Point defects in crystals that contain selenium: change in volume per atom and distance to the site's neighbours

All values in the table were calculated with PBE+D3(BJ) using VASP 6.6.1. They cover the change in volume per atom and distance to the site's neighbours of 11 point defects in crystals that contain selenium.

```json
[
  {"crystal": "ZrSe2", "crystal structure": "CdI2 type", "defect": "25% Sb", "change in volume (%)": -1.08, "mean distance to neighbours (Å)": 3.022},
  {"crystal": "Hf5Se8S2", "crystal structure": "P3m1", "defect": "12.5% Sb", "change in volume (%)": 0.20, "mean distance to neighbours (Å)": 3.019},
  {"crystal": "Sn3SeS5", "crystal structure": "Cm", "defect": "20% As", "change in volume (%)": -3.39, "mean distance to neighbours (Å)": 2.761},
  {"crystal": "W2Se3S", "crystal structure": "P3m1", "defect": "12.5% Bi", "change in volume (%)": 4.79, "mean distance to neighbours (Å)": 2.755},
  {"crystal": "HfSeS", "crystal structure": "P3m1", "defect": "25% As", "change in volume (%)": -2.40, "mean distance to neighbours (Å)": 2.737},
  {"crystal": "MoSeS", "crystal structure": "Cm", "defect": "25% Br", "change in volume (%)": 2.46, "mean distance to neighbours (Å)": 2.656},
  {"crystal": "PtSn2Se6", "crystal structure": "P-3m1", "defect": "Ga-doped, cell of 36 atoms", "change in volume (%)": -2.35, "mean distance to neighbours (Å)": 2.633},
  {"crystal": "Nb4Se3S5", "crystal structure": "P3m1", "defect": "6.67% Cl", "change in volume (%)": 0.39, "mean distance to neighbours (Å)": 2.549},
  {"crystal": "PtSnSe3S", "crystal structure": "Pm", "defect": "25% Al", "change in volume (%)": -2.77, "mean distance to neighbours (Å)": 2.540},
  {"crystal": "TaInSe2S2", "crystal structure": "Pm", "defect": "Ti-doped, cell of 24 atoms", "change in volume (%)": -5.39, "mean distance to neighbours (Å)": 2.491},
  {"crystal": "TaMoSe4", "crystal structure": "P-6m2", "defect": "V-doped, −0.75% biaxial strain in the (0001) plane, cell of 24 atoms", "change in volume (%)": -0.56, "mean distance to neighbours (Å)": 2.490}
]
```

ZrSe2 with 25% Sb marks the upper end of the distance to the site's neighbours range with 3.022 Å, and V-doped TaMoSe4 the lower end with 2.490 Å. The distance to the site's neighbours does not follow the change in volume per atom in any clear way.